Values of density, volume per atom and maximum zone-centre phonon frequency without LO shift in crystals of four elements

Here are 10 crystals of four elements with their density, volume per atom and maximum zone-centre phonon frequency without LO shift. The values were calculated with PBEsol, using the unnamed plane-wave code.

| crystal | structure | density (g/cm³) | volume per atom (Å³) | max. phonon at Γ, no LO shift (cm⁻¹) |
|---|---|---|---|---|
| Ba2YNbO6 | Fm-3m | 6.2 | 14.87 | 805.1 |
| BaTi2SnO6 | P4/mmm | 6.1 | 12.19 | 699.3 |
| Al2Ga2As3P | Amm2 | 4.2 | 22.11 | 408.1 |
| ScGaCu2S4 | I-42m | 4.0 | 19.22 | 371.1 |
| Ga2In2BiP3 | Cm | 5.5 | 25.23 | 339.0 |
| Mg2Zn2TeSe3 | R3m | 4.4 | 25.73 | 332.5 |
| AlGa3Bi3As | Pmm2 | 6.6 | 29.30 | 309.2 |
| BaAgSeF | P4/nmm | 6.6 | 21.48 | 262.8 |
| In2CuAgTe4 | I-4 | 6.1 | 31.24 | 172.3 |
| GeBi2Te2Se2 | R-3m | 7.8 | 27.63 | 162.3 |

The volume per atom is largest for In2CuAgTe4 (31.24 Å³) and smallest for BaTi2SnO6 (12.19 Å³). The volume per atom and the maximum zone-centre phonon frequency without LO shift mostly move in opposite directions here, with a larger volume per atom usually meaning a lower maximum zone-centre phonon frequency without LO shift. An example that does not fit is Ga2In2BiP3, whose volume per atom of 25.23 Å³ is larger than the 21.48 Å³ of BaAgSeF, while its maximum zone-centre phonon frequency without LO shift, at 339.0 cm⁻¹, is higher than the 262.8 cm⁻¹ of BaAgSeF. The 3 crystals that contain barium have a mean volume per atom of 16.18 Å³, the others one of 25.78 Å³.